In the table, 6 crystals that contain carbon are listed together with their density of states near the Fermi level, formation energy, density and volume per atom, obtained from PBEsol calculations performed in GPAW 26.7.0.

| crystal | structure | DOS within 0.2 eV of the Fermi level (states/eV per atom) | formation energy (eV/atom) | density (g/cm³) | volume per atom (Å³) |
|---|---|---|---|---|---|
| Hf3C2 | P6_3/mmc | 0.25 | −0.771 | 12.44 | 14.939 |
| Co3PbC | Pm-3m | 0.84 | 0.192 | 11.53 | 11.409 |
| HfTa2SiC4 | P3m1 | 0.54 | 0.016 | 9.55 | 13.398 |
| Sb2CS | P6_3/mmc | 0.26 | 0.685 | 6.49 | 18.392 |
| ZnCr4SiC2 | P-6m2 | 0.69 | −0.164 | 6.43 | 10.509 |
| Ti4Al2CN | P-3m1 | 0.45 | −1.013 | 4.24 | 13.289 |

The volumes per atom range from 10.509 Å³ for ZnCr4SiC2 to 18.392 Å³ for Sb2CS. When the crystals are compared in pairs, the one with the larger volume per atom usually has the lower density of states near the Fermi level. Compare Co3PbC and ZnCr4SiC2: the volume per atom is larger for Co3PbC (11.409 Å³ against 10.509 Å³), whereas the density of states near the Fermi level of Co3PbC is higher (0.84 states/eV per atom against 0.69 states/eV per atom). This does not follow the tendency.